We calculated the mean nearest-neighbour distances of 9 crystals that contain platinum with EAM, using LAMMPS 22 Jul 2025, and list them in the following table. The mean atomic mass is not a calculated result but follows from the chemical formula.

```
crystal            mean atomic mass (u)  mean nearest-neighbour distance (Å)
Co3NiPt (P3m1)                    86.11                                2.372
Ni2Pt (CdI2 type)                104.16                                2.502
Fe2CoPt (Pmmm)                    91.43                                2.508
Ni9PdPt2 (Cmmm)                   85.40                                2.525
Fe2PdPt (P3m1)                   103.30                                2.555
Co3PdPt2 (P4/mmm)                112.23                                2.614
Cu3AgPt2 (Amm2)                  114.78                                2.622
CuAg6Pt7 (Amm2)                  148.31                                2.713
FeAuPt2 (P4/mmm)                 160.74                                2.723
```

The mean nearest-neighbour distance is largest for FeAuPt2, at 2.723 Å, and smallest for Co3NiPt, at 2.372 Å. The mean atomic mass is usually higher where the mean nearest-neighbour distance is larger. The trend does not hold for Ni9PdPt2 and Ni2Pt, among others: Ni9PdPt2 has the larger mean nearest-neighbour distance of the two (2.525 Å against 2.502 Å) but a lower mean atomic mass (85.40 u against 104.16 u).